Below are the mean nearest-neighbour distance and band gap of 9 films with (11-20) faces. These were computed, not measured. We used PBEsol as run in Quantum ESPRESSO.

\begin{tabular}{lrrrr}
\hline
crystal & crystal structure & film & mean nearest-neighbour distance (Å) & band gap (eV) \\
\hline
Cd5Te2SeS2(11-20) & R3m & 6.5 Å & 2.5925 & 1.490 \\
CaSi2(11-20) & CdI2 type & 3.9 Å & 2.5823 & 0.000 \\
TiAs(11-20) & NiAs type & 9.0 Å & 2.5113 & 0.000 \\
Zn3Cd2SeS4(11-20) & R3m & 4.0 Å & 2.3188 & 2.316 \\
V2AsC(11-20) & P6\_3/mmc & 4.6 Å & 2.0955 & 0.000 \\
MoC(11-20) & WC type & 5.8 Å & 2.0770 & 0.000 \\
NbVCO(11-20) & R3m & 4.6 Å & 2.0076 & 0.000 \\
NbVN2(11-20) & P3m1 & 4.6 Å & 1.8812 & 0.000 \\
NbSiC2(11-20) & P6\_3mc & 6.4 Å & 1.8768 & 0.490 \\
\hline
\end{tabular}

Mean nearest-neighbour distance and band gap showed no clear relation in this table. A similar mean nearest-neighbour distance did not mean a similar band gap. Cd5Te2SeS2(11-20) and CaSi2(11-20) had mean nearest-neighbour distance values of 2.5925 Å and 2.5823 Å, but band gap values of 1.490 eV and 0.000 eV. Cd5Te2SeS2(11-20) had the largest mean nearest-neighbour distance in the table, 2.5925 Å. NbSiC2(11-20) had the smallest, 1.8768 Å.